## Calculated electron affinity, ionisation energy and minimum direct gap of films that contain oxygen

This table presents the electron affinity, ionisation energy and minimum direct gap of 10 films that contain oxygen. The values were computed with optB88-vdW using SIESTA. Before the calculations, the structures were relaxed with r2SCAN.

| crystal | crystal structure | film | electron affinity (eV) | ionisation energy (eV) | minimum direct gap (eV) |
|---|---|---|---|---|---|
| MgZnO2(010) | Pmc2_1 | 5.6 Å | 3.076 | 5.32 | 2.24 |
| YClO(100) | P4/nmm | 3.9 Å | 2.205 | 7.38 | 5.20 |
| MgHf2O5(001) | Cmcm | 5.2 Å | 2.108 | 5.53 | 3.82 |
| Y2O3(0001) | P-3m1 | 5.8 Å | 2.491 | 6.45 | 4.19 |
| Sr2TiSnO6(100) | P4/mbm | 11.3 Å | 3.873 | 6.19 | 2.31 |
| Ba2MgSO6(110) | Fm-3m | 5.5 Å | 2.965 | 4.44 | 1.48 |
| TaInO4(001) | P2/c | 5.2 Å | 4.232 | 6.90 | 2.71 |
| TaNO(001) | C2/m | 12.8 Å | 4.450 | 6.16 | 1.85 |
| LaZnSbO(100) | P4/nmm | 4.2 Å | 2.892 | 3.56 | 0.68 |
| Al4CO4(110) | Cmc2_1 | 9.6 Å | 4.153 | 4.32 | 0.21 |

As a rule, those crystals whose ionisation energy is higher also have a minimum direct gap that is larger. An exception is Sr2TiSnO6(100) compared with MgHf2O5(001). Its ionisation energy is higher: 6.19 eV versus 5.53 eV. Its minimum direct gap is smaller: 2.31 eV versus 3.82 eV. The extremes of the ionisation energy in this set are YClO(100), at 7.38 eV, and LaZnSbO(100), at 3.56 eV, the former being the highest and the latter the lowest.